The values of formation energy and volume per atom below were calculated, not measured. They cover 8 crystals of the CsCl type and were obtained with MACE-MPA-0 in MACE 0.3.16. The mean atomic mass is not a result of the calculations. It follows from the formula.

| crystal | formation energy (eV/atom) | volume per atom (Å³) | mean atomic mass (u) |
|---|---|---|---|
| HfAu | -0.42 | 19.7 | 188 |
| InBi | 0.06 | 29.4 | 162 |
| HfSn | -0.07 | 22.5 | 149 |
| ZrIr | -0.76 | 18.3 | 142 |
| ZrRh | -0.76 | 18.0 | 97 |
| ZnAg | -0.05 | 16.1 | 87 |
| ZrCo | -0.28 | 16.3 | 75 |
| AlNi | -0.66 | 12.0 | 43 |

Sorting by the volume per atom roughly sorts the crystals by the mean atomic mass as well, in the same direction. One exception involves InBi and HfAu. Of the two, InBi has the larger volume per atom, 29.4 Å³ to 19.7 Å³. Its mean atomic mass, at 162 u, is lower than the 188 u of HfAu. Each step down the group in ZrCo 16.3 Å³, ZrRh 18.0 Å³, ZrIr 18.3 Å³ brings a rise in the volume per atom. The largest volume per atom belongs to InBi. The smallest belongs to AlNi.